**Effective electron mass, effective hole mass and volume per atom of crystals that contain aluminium**

This section reports calculated effective electron mass, effective hole mass and volume per atom for 13 crystals that contain aluminium. All values come from AM05 calculations carried out in VASP.

```
crystal,structure,electron mass (mₑ),hole mass (mₑ),volume per atom (Å³)
AlBN2,P3m1,0.492,0.8,8.2
AlInB2O6,R-3,0.641,2.6,9.2
ScAlN2,R-3m,0.348,0.5,9.7
LuYAl2O6,P4/mmm,0.446,0.7,9.9
ScAl4BN6,P3m1,0.756,1.1,10.3
BaZrAl2O6,P4/mmm,0.599,1.9,10.4
AlN,wurtzite,0.304,0.7,10.5
GaAl3N4,P-43m,0.426,0.6,10.7
Sc2AlIn2N5,R-3m,0.433,0.6,11.2
AlGaIn2N4,Cm,0.098,0.3,13.1
YAl2InN4,Cm,0.227,1.6,13.4
AlIn2N3,P3m1,0.068,0.2,13.8
AlGa2InSb2AsP,Cm,0.044,0.1,26.4
```

- The volume per atom ranges from 8.2 Å³ for AlBN2 up to 26.4 Å³ for AlGa2InSb2AsP.
- Crystals with a larger effective electron mass tend, on the whole, to have a smaller volume per atom.
- ScAl4BN6 and AlBN2 illustrate an exception: the effective electron mass of ScAl4BN6 (0.756 mₑ) is larger than that of AlBN2 (0.492 mₑ), but the volume per atom of ScAl4BN6 (10.3 Å³) is larger than that of AlBN2 (8.2 Å³).
- If the table is divided according to whether the crystals contain gallium, the 3 that do have a mean volume per atom of 16.7 Å³ and the rest 10.7 Å³.